**Calculated outward shift of the neighbours and maximum shift of a host atom of cobalt vacancies in crystals that contain cobalt**

The outward shift of the neighbours and maximum shift of a host atom shown here for 12 cobalt vacancies in crystals that contain cobalt are calculated values. MACE 0.3.16 was used, with MACE-MPA-0 as the method.

```
crystal      crystal structure                                                      defect  mean outward shift of neighbours (Å)  max. shift of a host atom (Å)
Ti3Co3SiGe2                P-6                                Co vacancy, cell of 26 atoms                                -0.052                          0.226
Sr2LiCoN2             P4_2/mnm                                Co vacancy, cell of 23 atoms                                 0.099                          0.211
ZrCo2Si2                I4/mmm                                Co vacancy, cell of 24 atoms                                -0.176                          0.177
ThCoSi3                   I4mm                                Co vacancy, cell of 24 atoms                                -0.108                          0.129
Co3RuSi4                    R3                                Co vacancy, cell of 31 atoms                                -0.036                          0.125
Al3Co                   P4/mmm                                Co vacancy, cell of 31 atoms                                -0.035                          0.101
Al10Co3PtRh                 Pm  Co vacancy (next to 8 Al, 1 Co and 1 Rh), cell of 29 atoms                                -0.007                          0.086
Al3Co2Ni                 P-3m1                                Co vacancy, cell of 35 atoms                                -0.050                          0.078
Fe2Co2NiPt                P4mm                 Co vacancy (13-fold site), cell of 23 atoms                                -0.043                          0.076
Fe4Co3Ni                I4/mmm                  Co vacancy (site 1 of 2), cell of 31 atoms                                -0.058                          0.064
FeCo                 CsCl type                                Co vacancy, cell of 31 atoms                                -0.062                          0.062
TaCo2Rh                 P4/mmm                                Co vacancy, cell of 31 atoms                                -0.010                          0.049
```

No clear relation between maximum shift of a host atom and outward shift of the neighbours is seen in this table. For the Co vacancy in Sr2LiCoN2, an outward shift of the neighbours of 0.099 Å is calculated, which is the largest in the table. The smallest outward shift of the neighbours is that of the Co vacancy in ZrCo2Si2, -0.176 Å.